## Density of states near the Fermi level and change in volume per atom for point defects in crystals that contain aluminium

Each of the 14 point defects in crystals that contain aluminium below appears with its density of states near the Fermi level and change in volume per atom, computed with PBE in the unnamed plane-wave code.

| crystal | crystal structure | defect | DOS within 0.4 eV of the Fermi level (states/eV per atom) | change in volume (%) |
|---|---|---|---|---|
| AlGaInBSb4 | Cm | Si-doped, cell of 32 atoms | 0.2 | -0.02 |
| Li5Al4 | C2/m | Pb-doped, cell of 72 atoms | 0.2 | 1.04 |
| Al13Os4 | C2/m | 7.69% Sn | 0.2 | 2.55 |
| Ta3AlC2 | P6_3/mmc | N-doped, cell of 48 atoms | 0.2 | -0.13 |
| TaAlRu2 | P4/mmm | Nb-doped, cell of 32 atoms | 0.3 | 0.00 |
| AlCu | WC type | Li-doped, cell of 36 atoms | 0.3 | 0.32 |
| TiTaAlC | P-3m1 | Si-doped, cell of 32 atoms | 0.3 | -0.86 |
| Al2Ir | P4/mmm | Ni-doped, cell of 24 atoms | 0.3 | -1.07 |
| TiAl10Mo | R-3 | Sn-doped, cell of 48 atoms | 0.4 | 1.16 |
| AlWMo2N4 | Cm | C-doped, cell of 24 atoms | 0.4 | -0.50 |
| AlCo | CsCl type | 6.25% Zn | 0.4 | 0.07 |
| Al4CoAg | R-3m | Zn-doped, cell of 24 atoms | 0.5 | 1.92 |
| Ti3Al2Mo3C4 | P3m1 | 25% Sn | 0.5 | 2.03 |
| Ti2AlGa | Pmmm | Zn-doped, cell of 32 atoms | 0.8 | -0.26 |

For change in volume per atom, the extremes are Al13Os4 with 7.69% Sn with 2.55 % and Ni-doped Al2Ir with -1.07 %. Sorting the entries by change in volume per atom gives no recognizable pattern in the density of states near the Fermi level.